Table of transverse speed of sound and minimum optical phonon frequency for crystals of space group P2/m

We calculated the transverse speed of sound and minimum optical phonon frequency of 9 crystals of space group P2/m with PET-OMat-S, using UPET. The results are listed below.

| crystal | transverse speed of sound (km/s) | min. optical phonon at Γ (cm⁻¹) |
|---|---|---|
| Nb3W | 1.49 | 123.44 |
| TiTaNb2C4 | 4.44 | 114.29 |
| Al3Co2Ag | 3.07 | 97.38 |
| TaNb2C3 | 4.08 | 91.93 |
| CoCu2Ag | 2.26 | 77.66 |
| FeNi2Pt3 | 2.51 | 72.56 |
| Ta3NbO8 | 3.39 | 67.58 |
| NiIrRu2Si8 | 2.65 | 59.43 |
| HfNb2N3 | 3.11 | -152.31 |

The minimum optical phonon frequency ranges from -152.31 cm⁻¹ for HfNb2N3 to 123.44 cm⁻¹ for Nb3W. No clear trend links the minimum optical phonon frequency to the transverse speed of sound across these crystals. Negative values in the phonon table mark imaginary frequencies. Such a frequency shows that the structure, as given, is not stable.